**Films with (001) faces: surface energy and minimum direct gap**

For 9 films with (001) faces, the surface energy and minimum direct gap were calculated with PBEsol, using VASP, and the results are collected in the following table.

| crystal | crystal structure | film | surface energy (J/m²) | minimum direct gap (eV) |
|---|---|---|---|---|
| RbBr(001) | rock salt | 13.6 Å | 0.103 | 4.3 |
| AgReO4(001) | I4_1/a | 5.7 Å | 0.204 | 1.9 |
| KVSe2(001) | C2/c | 7.8 Å | 0.749 | 0.3 |
| ZrTiO4(001) | C2/m | 12.9 Å | 1.217 | 3.0 |
| ScTaO4(001) | P2/c | 5.1 Å | 1.321 | 2.9 |
| GeSnO4(001) | P2_1/c | 7.4 Å | 1.512 | 0.9 |
| HfO2(001) | rutile | 6.4 Å | 1.708 | 4.2 |
| MgSn2O5(001) | Cmcm | 5.1 Å | 1.918 | 0.3 |
| SiO2(001) | P4_12_12 | 5.3 Å | 2.061 | 3.4 |

Knowing the surface energy of a crystal in this table does not allow a reliable estimate of its minimum direct gap.